The table lists the maximum zone-centre phonon frequency without LO shift and isotopically pure lattice thermal conductivity at 300 K of 15 crystals of space group P-3m1, calculated with PET-MAD-S 1.6 in UPET 0.3.1.

\begin{tabular}{lrr}
\hline
crystal & max. phonon at Γ, no LO shift (cm⁻¹) & lattice thermal conductivity at 300 K, single isotopes (W/(m K)) \\
\hline
AlGaAg2O4 & 741.4 & 26.4 \\
Lu2InN3 & 582.6 & 19.0 \\
Sc2InN3 & 651.7 & 13.8 \\
GaInAg2O4 & 656.6 & 10.6 \\
CaZn2N2 & 467.1 & 10.3 \\
SrZn2P2 & 298.8 & 9.6 \\
Ba3ZrSn2O9 & 776.7 & 8.5 \\
Ba3HfSn2O9 & 782.4 & 8.3 \\
Ba3TiSn2O9 & 746.1 & 7.1 \\
CaZn2P2 & 294.8 & 6.7 \\
Sr3SeS2 & 263.1 & 6.6 \\
Ba3SeS2 & 232.6 & 4.4 \\
CaMg2Bi2 & 230.2 & 3.9 \\
BaCa2Sb2 & 185.3 & 2.8 \\
Mg3Sb2 & 249.9 & 1.4 \\
\hline
\end{tabular}

In most pairs, the crystal with the higher maximum zone-centre phonon frequency without LO shift also has the higher isotopically pure lattice thermal conductivity at 300 K. Compare Ba3HfSn2O9 with Lu2InN3: the maximum zone-centre phonon frequency without LO shift is 782.4 cm⁻¹ against 582.6 cm⁻¹, while the isotopically pure lattice thermal conductivity at 300 K is 8.3 W/(m K) against 19.0 W/(m K), so Ba3HfSn2O9 has the lower isotopically pure lattice thermal conductivity at 300 K despite the higher maximum zone-centre phonon frequency without LO shift.